A comparison of net spin moments per atom outside the frozen 4f shells across crystals that contain iron

Using PBE in VASP, I worked out the net spin moments per atom outside the frozen 4f shells for 10 crystals that contain iron, and these calculated values make up the table below. The column for mean atomic mass follows from the formula alone and did not need any calculation.

```
crystal	structure	mean atomic mass (u)	net moment per atom, without frozen 4f (μB)
Tb3Fe2Si3	Cmcm	84.09	0.00
NdFe12C6	R-3m	46.66	0.00
Pr2TbFe3Ru8	Immm	101.20	0.00
TmFe2SiC	Cmcm	64.14	0.00
Er2Ti6In15Fe7	C2	91.16	0.04
Er4Ga12Fe	Im-3m	91.86	0.08
DyFeSn2	Cmcm	113.94	0.27
NdFeB3C	Pbam	40.75	0.30
Dy3Al6Fe2	Pmmn	69.19	0.32
Pr3Zn2Fe6	Im-3m	80.78	1.05
```

I could not find a clear connection between the mean atomic mass and the net spin moment per atom outside the frozen 4f shells in these results.